Calculated maximum shift of a host atom and outward shift of the neighbours of point defects in crystals that contain sulfur

Using VASP with PBEsol, the maximum shift of a host atom and outward shift of the neighbours were calculated for 7 point defects in crystals that contain sulfur, and the results are collected below.

<table>
<tr><th>crystal</th><th>crystal structure</th><th>defect</th><th>max. shift of a host atom (Å)</th><th>mean outward shift of neighbours (Å)</th></tr>
<tr><td>CuS</td><td>P6_3/mmc</td><td>S vacancy (4-fold site), cell of 35 atoms</td><td>1.0</td><td>-0.5</td></tr>
<tr><td>ZnS</td><td>P6_3mc</td><td>S vacancy (site 1 of 3), cell of 35 atoms</td><td>0.5</td><td>-0.3</td></tr>
<tr><td>Hg6Te3Se2S</td><td>P3m1</td><td>S-on-Se antisite (site 2 of 2), cell of 36 atoms</td><td>0.1</td><td>-0.1</td></tr>
<tr><td>Pb2SeS</td><td>P4/mmm</td><td>Se-on-Pb antisite (next to 2 S and 4 Se), cell of 32 atoms</td><td>0.3</td><td>0.0</td></tr>
<tr><td>ZrSiS</td><td>Cmme</td><td>Zr vacancy, +1.6% biaxial strain in the (110) plane, cell of 23 atoms</td><td>0.1</td><td>0.0</td></tr>
<tr><td>TaMoS4</td><td>–</td><td>Ta-on-Mo antisite, sheet, cell of 36 atoms</td><td>0.1</td><td>0.0</td></tr>
<tr><td>CdS</td><td>rock salt</td><td>Cd vacancy, cell of 31 atoms</td><td>0.1</td><td>0.1</td></tr>
</table>

The largest outward shift of the neighbours in the table belongs to the Cd vacancy in CdS (0.1 Å). The smallest belongs to the S vacancy in CuS (-0.5 Å). A larger maximum shift of a host atom is, for the most part, accompanied by a smaller outward shift of the neighbours. The tendency does not hold for the Se-on-Pb antisite in Pb2SeS compared with the S-on-Se antisite in Hg6Te3Se2S. Although the maximum shift of a host atom of the Se-on-Pb antisite in Pb2SeS is larger, 0.3 Å as opposed to 0.1 Å, its outward shift of the neighbours of 0.0 Å is larger than the -0.1 Å of the S-on-Se antisite in Hg6Te3Se2S.